### Calculated minimum direct gaps of crystals that contain selenium

We calculated the minimum direct gaps of 9 crystals that contain selenium with HSE06 in VASP. The results are collected in the table below. All structures had first been relaxed with r2SCAN. The properties were then calculated with another method. Unlike the other columns, the mean atomic mass is fixed by the formula and needs no calculation.

| crystal | structure | minimum direct gap (eV) | mean atomic mass (u) |
|---|---|---|---|
| Ge2SnTe2Se | P-3m1 | 0.212 | 99.7 |
| Al2GeSe | I-42d | 2.028 | 51.4 |
| MgCd2Se3 | P3m1 | 1.924 | 81.0 |
| CuBiSeO | P4/nmm | 1.199 | 91.9 |
| NbCuSe3 | C2/m | 0.600 | 78.7 |
| NbCu3Se4 | I-42m | 1.194 | 74.9 |
| Ga2TeSe2 | P1 | 2.034 | 85.0 |
| HfSe2 | P2_1/c | 1.642 | 112.1 |
| Cd2SeS | Pmmn | 0.795 | 84.0 |

Of all crystals in the table, Ga2TeSe2 has the largest minimum direct gap and Ge2SnTe2Se the smallest. In this table, the minimum direct gap and the mean atomic mass show no clear relation. Compare Al2GeSe and Ga2TeSe2. Their minimum direct gaps are close, 2.028 eV against 2.034 eV. Their mean atomic masses are not: 51.4 u against 85.0 u.